# Computed outward shift of the neighbours and maximum shift of a host atom for point defects in crystals that contain phosphorus

The table below lists the outward shift of the neighbours and maximum shift of a host atom of 14 point defects in crystals that contain phosphorus, all calculated with r2SCAN in VASP 6.6.1.

\begin{tabular}{lrrrr}
\hline
crystal & crystal structure & defect & mean outward shift of neighbours (Å) & max. shift of a host atom (Å) \\
\hline
In5SbAs3P & Cm & In vacancy (site 4 of 5), cell of 29 atoms & -0.41 & 0.87 \\
Al2AsP & Cm & P vacancy (site 1 of 3), cell of 35 atoms & -0.16 & 0.41 \\
Sc2AsPO8 & I-4m2 & O vacancy (next to 1 P), cell of 35 atoms & -0.15 & 0.19 \\
AlP & zinc blende & P vacancy, cell of 53 atoms & -0.14 & 0.14 \\
Al2InP3 & Pmm2 & P vacancy (site 4 of 4), cell of 23 atoms & -0.11 & 0.15 \\
AlGaAsP & Pmm2 & Ga vacancy, cell of 31 atoms & -0.06 & 0.17 \\
Al2In3As3P2 & R3m & Al vacancy (site 2 of 2), cell of 29 atoms & -0.06 & 0.29 \\
MgCuP & Pnma & Cu vacancy, cell of 23 atoms & -0.04 & 0.14 \\
In4Sb3P & P-43m & In-on-Sb antisite, cell of 32 atoms & -0.04 & 0.18 \\
In2SbP & P3m1 & In-on-Sb antisite (site 2 of 2), cell of 32 atoms & -0.03 & 0.12 \\
KNiPS4 & P4\_2/mnm & K vacancy, cell of 27 atoms & 0.00 & 0.03 \\
OsP2 & Pnnm & P-on-Os antisite, cell of 24 atoms & 0.01 & 0.17 \\
CaCuP & P6\_3/mmc & Cu-on-P antisite, cell of 24 atoms & 0.10 & 0.10 \\
AlInP2 & P-4m2 & In-on-Al antisite, cell of 32 atoms & 0.14 & 0.14 \\
\hline
\end{tabular}

Of all the crystals in the table, the In vacancy in In5SbAs3P shows the largest maximum shift of a host atom (0.87 Å) and the K vacancy in KNiPS4 the smallest (0.03 Å). There is a general tendency for the outward shift of the neighbours to be smaller in crystals whose maximum shift of a host atom is larger. The tendency does not hold for every pair. The In-on-Sb antisite in In4Sb3P has the larger maximum shift of a host atom (0.18 Å against 0.14 Å for the P vacancy in AlP), yet its outward shift of the neighbours of -0.04 Å is larger than that of the P vacancy in AlP, at -0.14 Å. For the 5 crystals that contain arsenic, the mean maximum shift of a host atom comes to 0.39 Å, and for the others to 0.13 Å.